For 8 crystals that contain hafnium, the band gap, Young's modulus, Poisson's ratio and elastic constant C11 listed here were calculated with optB88-vdW, using CP2K.

| crystal | structure | band gap (eV) | Young's modulus (GPa) | Poisson's ratio | C11 (GPa) |
|---|---|---|---|---|---|
| HfO2 | rutile | 4.01 | 274 | 0.29 | 274 |
| Cs2HfI6 | Fm-3m | 2.09 | 18 | 0.28 | 19 |
| HfS2 | P6_3mc | 1.16 | 60 | 0.26 | 145 |
| HfPdSn | half-Heusler | 0.43 | 142 | 0.30 | 179 |
| HfTiS4 | P-3m1 | 0.33 | 70 | 0.23 | 147 |
| HfTiCN | P4/mmm | 0.00 | 472 | 0.20 | 491 |
| Hf3Te5Se | R3 | 0.00 | 47 | 0.23 | 88 |
| HfTiC2 | P4/mmm | 0.00 | 431 | 0.20 | 475 |

A higher Poisson's ratio is, for the most part, accompanied by a larger band gap. Against this tendency, HfPdSn has a higher Poisson's ratio than Cs2HfI6 (0.30 against 0.28) but a smaller band gap (0.43 eV against 2.09 eV). The 3 crystals that contain titanium have a mean Poisson's ratio of 0.21, the others one of 0.27.